9 crystals that contain selenium. Columns: minimum direct gaps. Values calculated with HSE06@PBE, run in GPAW. Crystal structures were relaxed with PBEsol before these calculations. Note on mean atomic mass: derived from the formula only.

| crystal | structure | mean atomic mass (u) | minimum direct gap (eV) |
|---|---|---|---|
| BaSeO3 | P2_1/m | 53 | 5.128 |
| KSeCN | Pbcm | 36 | 4.740 |
| NaLiSe | P4/nmm | 36 | 3.429 |
| Zn2SeS | Pmn2_1 | 60 | 2.711 |
| Y2Se2S | P-6m2 | 74 | 2.636 |
| ZnAl2Se4 | spinel | 62 | 2.538 |
| Zn2TeSe | R3m | 84 | 1.413 |
| YAlSe3 | P6_3/mmc | 71 | 0.981 |
| Pb2SeS | P4/nmm | 131 | 0.560 |

In most rows a larger minimum direct gap goes with a lower mean atomic mass. BaSeO3 and NaLiSe go against the trend. Minimum direct gap: 5.128 eV and 3.429 eV. Mean atomic mass: 53 u and 36 u, so the mean atomic mass of BaSeO3 is higher. Range of minimum direct gap: from 0.560 eV for Pb2SeS to 5.128 eV for BaSeO3.